Listed below are 10 magnesium-doped crystals together with their distance to the site's neighbours and maximum gap near the Fermi level, as obtained from calculations with rev-vdW-DF2 in VASP.

| crystal | crystal structure | defect | mean distance to neighbours (Å) | max. gap near the Fermi level (eV) |
|---|---|---|---|---|
| Sb2Te3 | R-3m | Mg-doped, cell of 35 atoms | 2.9955 | 0.28 |
| Ge2Sb2Te5 | P-3m1 | Mg-doped, cell of 36 atoms | 3.0034 | 0.49 |
| GeSb2Te4 | R3m | Mg-doped, cell of 28 atoms | 2.9808 | 0.25 |
| LiHO | P4/nmm | Mg-doped, cell of 48 atoms | 1.9701 | 3.65 |
| GeSb2S4 | R3m | Mg-doped, cell of 28 atoms | 2.6559 | 0.39 |
| ZrSe2 | CdI2 type | Mg-doped, cell of 27 atoms | 2.7231 | 0.24 |
| CdCl2 | R-3m | Mg-doped, cell of 36 atoms | 2.5333 | 3.33 |
| MnPS3 | C2/m | Mg-doped, cell of 30 atoms | 2.6061 | 0.85 |
| SbSI | Pnma | Mg-doped, cell of 24 atoms | 2.5452 | 1.55 |
| GeI2 | CdI2 type | Mg-doped, cell of 27 atoms | 2.9407 | 1.98 |

The data suggest an inverse link between distance to the site's neighbours and maximum gap near the Fermi level, in the sense that a smaller maximum gap near the Fermi level is mostly found together with a larger distance to the site's neighbours. Against this tendency, Mg-doped Ge2Sb2Te5 has a larger distance to the site's neighbours than Mg-doped ZrSe2 (3.0034 Å and 2.7231 Å) but a larger maximum gap near the Fermi level (0.49 eV and 0.24 eV). A similar distance to the site's neighbours does not imply a similar maximum gap near the Fermi level. For Mg-doped CdCl2 and Mg-doped SbSI, the distance to the site's neighbours is 2.5333 Å and 2.5452 Å, respectively, while the maximum gap near the Fermi level is 3.33 eV and 1.55 eV.